Calculated values of densities of states near the Fermi level for crystals that contain oxygen

For 12 crystals that contain oxygen, the table gives the densities of states near the Fermi level. The values come from calculations with r2SCAN, carried out in Quantum ESPRESSO. The structures used here come from an earlier relaxation with PBEsol. No calculation enters the mean atomic mass. It is derived from the formula of each crystal.

```
crystal,structure,mean atomic mass (u),DOS within 0.2 eV of the Fermi level (states/eV per atom)
NaMoO3,R-3c,33.4,0.21
V2O5,I4/mmm,26.0,0.22
CdCuO2,P-4m2,52.0,0.24
WO2,P4_2/mnm,71.9,0.30
ZnCd2CuO4,P3m1,52.2,0.33
YNiO3,R-3c,39.1,0.36
NbO2,rutile,41.6,0.46
Zn3Cu2O5,R3m,40.3,0.53
CuAuO4,Amm2,54.1,0.55
TcO2,P4_2/mnm,43.0,0.62
V4P2O,P-6m2,40.2,1.09
Mn2NiO3,P-3m1,36.1,1.13
```

The density of states near the Fermi level and the mean atomic mass show no clear relation in this table. Among these crystals, Mn2NiO3 reaches the highest density of states near the Fermi level. The crystal with the lowest density of states near the Fermi level is NaMoO3.